Using UPET with PET-MAD-S 1.6, the volume per atom and density were calculated for each of 19 crystals of two elements, and the table records the results.

```
crystal  structure  volume per atom (Å³)  density (g/cm³)
Mg3Ir     P6_3/mmc                 18.36             5.99
TaNb2         Fmmm                 18.24            11.13
MgZn          C2/m                 17.65             4.22
Nb2S5         Pbam                 27.53             2.98
AlAg         P-3m1                 16.61             6.74
Cu2Sb       P4/nmm                 16.13             8.54
CuPt        P4/nmm                 13.53            15.87
InSb        P4/mmm                 28.62             6.86
Ta2N         P-31m                 13.35            15.59
Li2Mg         Cmcm                 21.06             1.00
Al2Te3        R-3c                 27.23             5.33
BiCl3       P6_3/m                 25.95             5.04
ZrAu2       I4/mmm                 18.92            14.19
RhSn     NiAs type                 19.01             9.68
MgC2        I4/mmm                 12.44             2.15
MoO3        Pna2_1                 13.53             4.42
VSi2        I4/mmm                 12.36             4.80
PtSe     rock salt                 18.32            12.42
Si2Sn         P3m1                 24.79             3.90
```

We found no clear connection between volume per atom and density among these crystals. For each crystal, the density is the mean atomic mass over the volume per atom. In units of u and Å³, this ratio times 1.6605 gives the density in g/cm³. Averaged over the 4 crystals that contain magnesium, the density was 3.34 g/cm³. The remaining crystals averaged 8.50 g/cm³.